### Lattice parameter c, entropy at 298 K and elastic constant C13 for a set of crystals of space group P3m1 that contain arsenic

Set out below are the lattice parameter c, entropy at 298 K and elastic constant C13 of 9 crystals of space group P3m1 that contain arsenic. Every value was calculated with VASP, using PBEsol.

```
crystal     c (Å)  entropy at 298 K (J/(K·mol of atoms))  C13 (GPa)
Ga2BAs3     9.415                                     28         40
Ga4SbAs3   13.427                                     35         28
Al2GaAs2P   9.703                                     27         39
Al2InAsP2   9.865                                     27         41
Ga3AsP2     9.548                                     29         37
In3AsP2    10.308                                     35         36
Al4Sb3As   14.050                                     32         29
AlIn2As3   10.313                                     35         34
In4SbAs3   14.389                                     41         29
```

In most cases, the crystal with the higher entropy at 298 K of a given pair is the one with the lower elastic constant C13. Compare In3AsP2 with Al4Sb3As. With 35 J/(K·mol of atoms) against 32 J/(K·mol of atoms), In3AsP2 has a higher entropy at 298 K, yet its elastic constant C13 of 36 GPa is higher than the 29 GPa of Al4Sb3As.